# Table: effective hole mass, electron affinity, effective electron mass and layer spacing for sheets that contain oxygen

What follows are 6 sheets that contain oxygen with their effective hole mass, electron affinity, effective electron mass and layer spacing. Every value comes from our own r2SCAN+rVV10 calculations in VASP 6.6.1.

| crystal | form | hole mass (mₑ) | electron affinity (eV) | electron mass (mₑ) | layer spacing (Å) |
|---|---|---|---|---|---|
| HfSnO3 | 2 layers | 0.7 | 2.526 | 0.872 | 6.8300 |
| CrClO | 2 layers | 0.9 | 4.938 | 1.157 | 7.7182 |
| B2O3 | 4 layers | 1.2 | 1.994 | 0.575 | 2.9728 |
| GeO | 3 layers | 1.6 | 3.630 | 0.392 | 4.3339 |
| Hg2MoO4 | 2 layers | 0.8 | 4.771 | 0.442 | 5.8743 |
| NiH2O2 | 2 layers | 1.1 | 0.919 | 0.719 | 4.4731 |

The layer spacing ranges from 2.9728 Å for B2O3 up to 7.7182 Å for CrClO. If you sort by layer spacing, you will see the effective hole mass fall as the layer spacing rises for most of the crystals, though not for every one. Take CrClO (layer spacing 7.7182 Å, effective hole mass 0.9 mₑ) and HfSnO3 (layer spacing 6.8300 Å, effective hole mass 0.7 mₑ). The first has the larger layer spacing, but its effective hole mass is larger, which goes against the trend.